## Density, band gap and mean nearest-neighbour distance of crystals of space group Pmm2

For 8 crystals of space group Pmm2 we have calculated the density, band gap and mean nearest-neighbour distance with PBE+D3, and the runs were done in VASP. The results are tabulated below. No calculation was needed for the mean atomic mass, which is fixed by the formula.

| crystal | mean atomic mass (u) | density (g/cm³) | band gap (eV) | mean nearest-neighbour distance (Å) |
|---|---|---|---|---|
| CdHgTeSe | 129.9 | 6.8 | 0.000 | 2.7135 |
| MgHgTeSe | 107.9 | 5.8 | 0.482 | 2.6588 |
| Cd4Te2SeS | 102.0 | 5.5 | 0.495 | 2.6528 |
| Cu6SnSb | 77.7 | 9.2 | 0.000 | 2.6145 |
| GaInSbAs | 95.3 | 5.4 | 0.000 | 2.6057 |
| Zn4Te2SeS | 78.5 | 5.3 | 0.959 | 2.4591 |
| MgGeSeC | 47.0 | 4.3 | 0.260 | 2.1588 |
| MgGeCS | 35.3 | 3.5 | 0.500 | 2.1181 |

- Where the density is higher, the mean nearest-neighbour distance is mostly larger as well, though not in every case.
- It does not hold for Cu6SnSb against MgHgTeSe: density 9.2 g/cm³ against 5.8 g/cm³, but mean nearest-neighbour distance 2.6145 Å against 2.6588 Å, so the mean nearest-neighbour distance of Cu6SnSb is smaller.
- The 3 crystals that contain magnesium have a mean density of 4.5 g/cm³, against 6.4 g/cm³ for the others.
- For density, the extremes are Cu6SnSb at 9.2 g/cm³ and MgGeCS at 3.5 g/cm³, the former being the highest and the latter the lowest in the set.